Calculated effective electron mass and band gap of crystals that contain indium

Using RPBE+D3 as implemented in VASP, we computed the effective electron mass and band gap of 6 crystals that contain indium. The table below summarizes these values.

| crystal | electron mass (mₑ) | band gap (eV) |
|---|---|---|
| In2SeS (Pmn2_1) | 0.273 | 1.0 |
| AlGaIn2O6 (P-6m2) | 0.228 | 1.7 |
| AlInP2 (Pmn2_1) | 0.215 | 1.6 |
| AlGaIn2S6 (P-6m2) | 0.085 | 0.3 |
| AlInAs2 (Pmn2_1) | 0.059 | 0.6 |
| InAlSb2 (Pmn2_1) | 0.038 | 0.4 |

The largest effective electron mass in the table belongs to In2SeS (0.273 mₑ), and the smallest belongs to InAlSb2 (0.038 mₑ). In general, the band gap is larger where the effective electron mass is larger, although the trend is not strict. The trend does not hold for In2SeS and AlGaIn2O6. Although the effective electron mass of In2SeS, 0.273 mₑ, is larger than that of AlGaIn2O6, 0.228 mₑ, its band gap is smaller, at 1.0 eV against 1.7 eV.